## Table of lattice parameter b and density for crystals of space group Pm that contain tellurium

Listed below are the lattice parameter b and density of 8 crystals of space group Pm that contain tellurium, each computed at the r2SCAN+D3(BJ) level with GPAW 26.7.0.

| crystal | b (Å) | density (g/cm³) |
|---|---|---|
| W4Te5Se3 | 3.42 | 9.282 |
| PtW2MoTe8 | 3.60 | 9.046 |
| WMo3Te7S | 3.45 | 7.842 |
| Mo2Te3Se | 3.43 | 7.427 |
| GaIn3TeSe3 | 4.02 | 5.473 |
| Al5Ga2InTe3Se5 | 3.91 | 4.362 |
| Al6Ga2Te3Se5 | 3.88 | 4.117 |
| Al7GaTe3Se3S2 | 3.83 | 3.719 |

In most cases, a higher density was accompanied by a smaller lattice parameter b. Compared with Al7GaTe3Se3S2, GaIn3TeSe3 had a higher density (5.473 g/cm³ against 3.719 g/cm³) but a larger lattice parameter b (4.02 Å against 3.83 Å), contrary to the trend.

The highest density in the set belonged to W4Te5Se3, at 9.282 g/cm³, while Al7GaTe3Se3S2 had the lowest density, at 3.719 g/cm³. Grouping the crystals showed that the 4 that contain gallium had an average density of 4.418 g/cm³, while the remaining ones had an average of 8.399 g/cm³.